For 9 crystals that contain tantalum, the formation energy and density were computed at the PBE level with the unnamed code. The results are collected in the table.

```
crystal              formation energy (eV/atom)  density (g/cm³)
LuTaO4 (P1)                              -3.144              9.0
Ba3Ti2TaO9 (P4/mmm)                      -3.055              6.9
KSc2TaO6 (P4mm)                          -2.847              5.1
TiTa2Nb2N5 (R3m)                         -1.068             10.5
TaVS5 (I4mm)                             -0.445              2.9
Ta5O12 (C2)                              -2.654              6.3
Ba2TaBiO6 (R-3)                          -2.535              7.8
LuScTa2O8 (C2)                           -3.157              8.4
Ta3Se4 (C2/m)                            -0.641             10.2
```

No systematic connection is found between the formation energy and the density of the crystals listed. The mean formation energy amounts to -2.899 eV/atom among the 6 crystals that contain oxygen and to -0.718 eV/atom among the rest. Of all entries, the formation energy is highest for TaVS5 (-0.445 eV/atom) and lowest for LuScTa2O8 (-3.157 eV/atom). Whether each of these crystals can actually be made is not shown by such calculations, and some are known only on paper.